## The degree of spin polarisation near the Fermi level and maximum atomic spin moment of crystals of three elements from calculation

The 7 crystals of three elements in the table were treated with WC in FLEUR, and their degree of spin polarisation near the Fermi level and maximum atomic spin moment are given as calculated. All structures were first relaxed with PBE and then used for these calculations. The mean atomic mass is not a calculated result but follows directly from the chemical formula.

| crystal | structure | degree of spin polarisation (%) | max. spin moment of an atom (μB) | mean atomic mass (u) |
|---|---|---|---|---|
| SmGa3Pd | I-4m2 | 81.79 | 5.597 | 93 |
| Fe4Co3Pd | Cmmm | 70.02 | 2.831 | 63 |
| MnGaNi2 | Heusler | 32.52 | 3.334 | 61 |
| MnFe3Ni4 | I4/mmm | 22.36 | 2.887 | 57 |
| Tb2BiO2 | I4/mmm | 94.57 | 5.846 | 112 |
| LiTlRu2 | I4/mmm | 1.84 | 0.579 | 103 |
| Co2NiPt | P4/mmm | 66.14 | 1.838 | 93 |

Crystals with a higher degree of spin polarisation near the Fermi level tend to have a larger maximum atomic spin moment as well. Fe4Co3Pd is an exception: its degree of spin polarisation near the Fermi level is higher than that of MnGaNi2 (70.02 % against 32.52 %), yet its maximum atomic spin moment is smaller (2.831 μB against 3.334 μB).